Overview of band gap and surface energy in films with (010) faces

For this table we calculated the band gap and surface energy of 16 films with (010) faces, using PBEsol as implemented in Quantum ESPRESSO.

```
crystal,crystal structure,film,band gap (eV),surface energy (J/m²)
PdSe2(010),Pa-3,6.0 Å,0.000,0.3
Ta2NbN3(010),Amm2,7.3 Å,0.000,3.4
Ta2VC3(010),Immm,4.4 Å,0.000,1.9
V2CoSe4(010),C2/m,8.3 Å,0.000,0.9
Sr2Ge(010),Pnma,7.7 Å,0.000,0.7
PtRhO4(010),Cmmm,9.6 Å,0.000,1.1
NiIrSiGe(010),Pmc2_1,5.9 Å,0.000,2.7
WMo(010),Cmmm,4.4 Å,0.000,3.2
FeCo(010),Cmme,7.9 Å,0.000,2.7
PtGe(010),Pnma,3.7 Å,0.000,0.9
Nb2CrCN2(010),Imm2,8.6 Å,0.000,1.4
Li2MnO2F(010),Cc,4.4 Å,0.427,1.3
YIn2N3(010),Immm,4.8 Å,0.505,0.9
AlBN2(010),Cm,4.1 Å,1.274,2.1
TiSiN2O(010),Cc,8.7 Å,1.769,1.6
CsPbI3(010),Pnma,4.8 Å,3.125,0.1
```

In this table, band gap and surface energy do not appear to be related in any clear way. The surface energy spans from 0.1 J/m² for CsPbI3(010) up to 3.4 J/m² for Ta2NbN3(010).